## Minimum direct gaps for a set of crystals that contain lanthanum

This table gives the minimum direct gaps for 11 crystals that contain lanthanum. The values come from calculations with HSE06@PBE, done in GPAW. The structures used here come from an earlier relaxation with r2SCAN. The mean atomic mass depends only on the formula, not on the calculations.

\begin{tabular}{lrrr}
\hline
crystal & structure & mean atomic mass (u) & minimum direct gap (eV) \\
\hline
LaTaPb2O6 & C2/m & 83 & 3.2 \\
La3AgSnS7 & P6\_3 & 72 & 3.3 \\
La3AgSiS7 & P6\_3 & 65 & 3.6 \\
La2AlBiO6 & C2/m & 61 & 4.4 \\
La2LuAlO6 & P4/mmm & 58 & 4.1 \\
LaZrNO2 & Imma & 55 & 3.2 \\
LaLuAl2O6 & P4/mmm & 46 & 5.5 \\
NaLaZr2O6 & Imm2 & 44 & 5.8 \\
LaAl2InO6 & R32 & 40 & 3.5 \\
LaYAl2O6 & R32 & 38 & 6.6 \\
LaYAl2O6 & Imm2 & 38 & 6.0 \\
\hline
\end{tabular}

The minimum direct gap averages 5.0 eV over the 6 crystals that contain aluminium. Over the rest it averages 3.8 eV. Most crystals with a higher mean atomic mass have a smaller minimum direct gap. The rule is not strict. Compare La3AgSiS7 with LaZrNO2. The mean atomic mass is higher for La3AgSiS7 (65 u) than for LaZrNO2 (55 u). Still, the minimum direct gap of La3AgSiS7 is larger, at 3.6 eV against 3.2 eV.